Crystals that contain nitrogen: density and volume per atom

Calculations with PBEsol in ABINIT supply the density and volume per atom of 8 crystals that contain nitrogen, and these values make up the table below.

```
crystal         structure  density (g/cm³)  volume per atom (Å³)
MnN           zinc blende             6.16                  9.29
MoN             NiAs type             9.32                  9.80
ZrNF         half-Heusler             6.04                 11.39
ZrNF             P4_2/mmc             6.00                 11.47
Ge3N4              P6_3/m             5.25                 12.38
YAl2Ga2InN6            P1             5.33                 12.50
AlGa2P2N             Imm2             4.04                 16.60
Sr3BiN              Pm-3m             5.84                 27.64
```

The volume per atom ranges from 9.29 Å³ for MnN to 27.64 Å³ for Sr3BiN. The density and the volume per atom tend to move in opposite directions: where the density is higher, the volume per atom is mostly smaller. The tendency does not hold in every case. Compare Sr3BiN and Ge3N4: the former has the higher density (5.84 g/cm³ against 5.25 g/cm³), but its volume per atom is larger (27.64 Å³ against 12.38 Å³). Sr3BiN is the denser of the two, although it has the larger volume per atom. The reason is that its atoms are heavier on average, 97.2 u against 39.1 u for Ge3N4. Since density is the mean atomic mass divided by the volume per atom, this accounts fully for the difference.